**Calculation results for point defects in crystals that contain gallium, gap between filled and empty levels and maximum atomic spin moment**

This table holds calculated gap between filled and empty levels and maximum atomic spin moment for 9 point defects in crystals that contain gallium. The method was r2SCAN, run in GPAW. Before these calculations, the structures had been relaxed with PBE.

<table>
<tr><th>crystal</th><th>crystal structure</th><th>defect</th><th>gap between filled and empty levels (eV)</th><th>max. spin moment of an atom (μB)</th></tr>
<tr><td>AlGa5As5P</td><td>Pm</td><td>As-on-Ga antisite (site 5 of 5), cell of 24 atoms</td><td>0.00</td><td>0.0</td></tr>
<tr><td>Ga5In2As7</td><td>Cm</td><td>As-on-Ga antisite (site 3 of 5), cell of 28 atoms</td><td>0.00</td><td>0.0</td></tr>
<tr><td>Al5GaAsP5</td><td>Pmm2</td><td>P-on-Al antisite (next to 1 As and 3 P), cell of 24 atoms</td><td>0.00</td><td>0.0</td></tr>
<tr><td>GaP</td><td>zinc blende</td><td>Pb-doped, cell of 32 atoms</td><td>0.00</td><td>0.1</td></tr>
<tr><td>GaInSe2</td><td>–</td><td>Zn-doped, sheet, cell of 36 atoms</td><td>0.17</td><td>0.1</td></tr>
<tr><td>Al3GaP4</td><td>P-43m</td><td>P interstitial, cell of 33 atoms</td><td>0.02</td><td>0.1</td></tr>
<tr><td>GaAlP2</td><td>R3m</td><td>P vacancy (next to 3 Al and 1 Ga), cell of 27 atoms</td><td>0.35</td><td>0.2</td></tr>
<tr><td>Ga5InN6</td><td>P3m1</td><td>Ga vacancy (site 5 of 5), cell of 35 atoms</td><td>0.11</td><td>0.3</td></tr>
<tr><td>GaInS3</td><td>Cm</td><td>25% Ti</td><td>0.39</td><td>0.7</td></tr>
</table>

In most pairs of crystals, the one with the larger gap between filled and empty levels also has the larger maximum atomic spin moment. Zn-doped GaInSe2 and the Ga vacancy in Ga5InN6 break the tendency. With 0.17 eV, the gap between filled and empty levels of Zn-doped GaInSe2 is larger than the 0.11 eV of the Ga vacancy in Ga5InN6. Its maximum atomic spin moment, 0.1 μB, is smaller than the 0.3 μB of the Ga vacancy in Ga5InN6. The crystals that contain arsenic number 3. They have a mean gap between filled and empty levels of 0.00 eV. For the rest it is 0.17 eV.